For 11 point defects in crystals that contain tin, the table reports the gap between filled and empty levels and maximum atomic spin moment, computed at the LAK level in VASP. All calculations start from structures previously relaxed with PBE.

| crystal | crystal structure | defect | gap between filled and empty levels (eV) | max. spin moment of an atom (μB) |
|---|---|---|---|---|
| MgSn2O3 | P2_1/m | Au-doped, cell of 24 atoms | 0.959 | 0.5 |
| ZnAl6SnN8 | Pm | O-doped, cell of 32 atoms | 0.643 | 0.3 |
| GeSnS4 | – | Ge vacancy, sheet, cell of 23 atoms | 1.099 | 0.4 |
| Mg2GeSnO6 | R3 | B-doped, cell of 40 atoms | 0.000 | 0.2 |
| Sn2SeS3 | Ima2 | Fe-doped, cell of 24 atoms | 0.506 | 2.2 |
| Mg4GeSnO8 | P3m1 | Ag-doped, cell of 28 atoms | 0.000 | 0.5 |
| Ge5SnN8 | F-43m | Ge vacancy (6-fold site), cell of 27 atoms | 0.000 | 0.5 |
| LiInSnO4 | Pmc2_1 | In vacancy, cell of 27 atoms | 0.000 | 0.5 |
| SiGeSnN4 | Pm | Sn vacancy (site 1 of 2), cell of 27 atoms | 0.700 | 0.6 |
| HfSn3O8 | C2/m | 12.5% N | 2.114 | 0.7 |
| Sn3N4 | P6_3/m | Sn vacancy, cell of 27 atoms | 0.032 | 0.8 |

The values of the gap between filled and empty levels and of the maximum atomic spin moment appear unrelated across these crystals.